Mean nearest-neighbour distance and density of states near the Fermi level of crystals of space group Cmmm

The table below lists the mean nearest-neighbour distance and density of states near the Fermi level of 9 crystals of space group Cmmm. All values were calculated with PBEsol in VASP.

| crystal | mean nearest-neighbour distance (Å) | DOS within 0.2 eV of the Fermi level (states/eV per atom) |
|---|---|---|
| YMg2B6 | 2.034 | 0.19 |
| Al4CuIr | 2.526 | 0.37 |
| Ti2SnO | 2.193 | 0.39 |
| RuWO4 | 1.959 | 0.45 |
| AlMo | 2.677 | 0.55 |
| ZrTi2NbSi4 | 2.619 | 0.57 |
| Al3CoNi2 | 2.460 | 0.59 |
| LaGaInPd | 2.736 | 0.68 |
| LaGaInCo | 2.628 | 0.92 |

When the crystals are compared in pairs, the one with the higher density of states near the Fermi level usually also has the larger mean nearest-neighbour distance. Not all crystals follow the trend, as RuWO4 and Al4CuIr show. The density of states near the Fermi level is higher for RuWO4 (0.45 states/eV per atom versus 0.37 states/eV per atom), but the mean nearest-neighbour distance of RuWO4, 1.959 Å, is smaller than that of Al4CuIr, 2.526 Å. For LaGaInCo, the density of states near the Fermi level is highest in the table, at 0.92 states/eV per atom. For YMg2B6, it is lowest, at 0.19 states/eV per atom.